This table gives electronic permittivity, effective hole mass and static permittivity for 15 crystals that contain zinc. They were computed in the unnamed code at the r2SCAN level.

```
crystal	electronic relative permittivity	hole mass (mₑ)	static relative permittivity
MgZn2C3N6 (C2/m)	4.03	0.86	13.50
ZnSnO3 (R3c)	4.33	2.25	15.79
Zn2AlAgSO3 (Cm)	4.76	2.43	9.65
CaMg2ZnCd2Se6 (Cm)	5.09	0.58	8.26
ZnBe3SeS3 (R3m)	5.29	0.46	7.89
CdZnS2 (P3m1)	5.49	0.50	9.01
ZnAg2SiS4 (Pmn2_1)	5.81	1.03	8.48
Zn2GaAgS4 (I-42m)	5.85	0.60	8.85
NaZn2AlTe4 (I-42m)	6.57	0.36	9.47
Mg2ZnHgTe3S (Cm)	6.74	0.39	11.18
ZnCd2Te3 (Cmc2_1)	7.46	0.26	10.43
MgZnSiGeP4 (I-4)	9.03	0.34	11.11
Li4Zn4AsP3 (P-43m)	9.08	0.23	14.62
Li4Zn4As3P (P-43m)	9.80	0.19	15.47
TiZnN2 (P3m1)	10.74	0.43	214.35
```

Crystals with a larger effective hole mass mostly have a lower electronic permittivity. The tendency does not hold for TiZnN2 and ZnCd2Te3. Although the effective hole mass of TiZnN2, 0.43 mₑ, is larger than that of ZnCd2Te3, 0.26 mₑ, its electronic permittivity of 10.74 is higher than the 7.46 of ZnCd2Te3. At 2.43 mₑ, the effective hole mass of Zn2AlAgSO3 is the largest in the table. The smallest is that of Li4Zn4As3P, at 0.19 mₑ.